Point defects in crystals that contain selenium and their calculated distance to the site's neighbours and maximum atomic spin moment

Collected here are the distance to the site's neighbours and maximum atomic spin moment of 6 point defects in crystals that contain selenium. None of the values is taken from experiment, since each was obtained in a rev-vdW-DF2 calculation with VASP.

```
crystal   crystal structure                      defect  mean distance to neighbours (Å)  max. spin moment of an atom (μB)
VWSe2S2                P3m1                     12.5% P                           2.3218                               0.7
VMoTe3Se               P3m1   P-doped, cell of 24 atoms                           2.3949                               0.8
ZrVSe2S2              P-3m1                    12.5% As                           2.5070                               1.0
InSe               P6_3/mmc  Mn-doped, cell of 32 atoms                           2.5275                               3.9
PtTeSe                 P3m1  Cr-doped, cell of 27 atoms                           2.5966                               2.7
GeSb2Se4                  –             6.25% As, sheet                           2.7649                               0.1
```

- The distance to the site's neighbours spans a range from 2.3218 Å for VWSe2S2 with 12.5% P up to 2.7649 Å for GeSb2Se4 with 6.25% As.
- No evident connection between the maximum atomic spin moment and the distance to the site's neighbours can be read from the table.
- Averaged over the 3 crystals that contain vanadium, the distance to the site's neighbours comes to 2.4079 Å, compared with 2.6297 Å for the others.